Mean nearest-neighbour distance and density of states near the Fermi level of films with (11-20) faces

Here are 15 films with (11-20) faces, and for each one we've got the mean nearest-neighbour distance and density of states near the Fermi level, computed with PBEsol using Quantum ESPRESSO.

```
crystal            crystal structure                    film  mean nearest-neighbour distance (Å)  DOS within 0.2 eV of the Fermi level (states/eV per atom)
TiCrSb2(11-20)                 P-3m1                   6.1 Å                                 2.68                                                      0.646
CuPtSn2(11-20)                 P-3m1                   4.1 Å                                 2.63                                                      0.389
TaInS2(11-20)                  P-6m2                   8.2 Å                                 2.51                                                      0.559
CoRh(11-20)                     R-3m                   5.2 Å                                 2.45                                                      1.305
Al2NiCuPt(11-20)                P3m1                   8.1 Å                                 2.43                                                      0.536
WP(11-20)                          –  10 Å, P at the surface                                 2.42                                                      0.721
PdS(11-20)                 NiAs type                   9.0 Å                                 2.42                                                      0.557
NbCu(11-20)                NiAs type                   8.0 Å                                 2.39                                                      0.753
CdCuSe2(11-20)                   R3m                   4.0 Å                                 2.35                                                      0.812
CoNiSi2Ge2(11-20)                R3m                   5.8 Å                                 2.34                                                      0.656
HfNbC2(11-20)                  P-6m2                   8.0 Å                                 2.17                                                      0.532
NbN(11-20)                   WC type                   8.8 Å                                 2.14                                                      0.561
TaNbN2(11-20)                  P-6m2                   7.4 Å                                 2.09                                                      0.476
NbMoN2(11-20)                  P-6m2                   8.8 Å                                 2.09                                                      0.379
NbVC(11-20)                     P3m1                   7.5 Å                                 2.01                                                      0.768
```

There's no obvious trend connecting density of states near the Fermi level with mean nearest-neighbour distance in these data. Of the crystals listed, 3 contain nitrogen. Their density of states near the Fermi level averages 0.472 states/eV per atom, against 0.686 states/eV per atom for the remaining ones. The highest density of states near the Fermi level in the table belongs to CoRh(11-20), at 1.305 states/eV per atom, and the lowest to NbMoN2(11-20), at 0.379 states/eV per atom.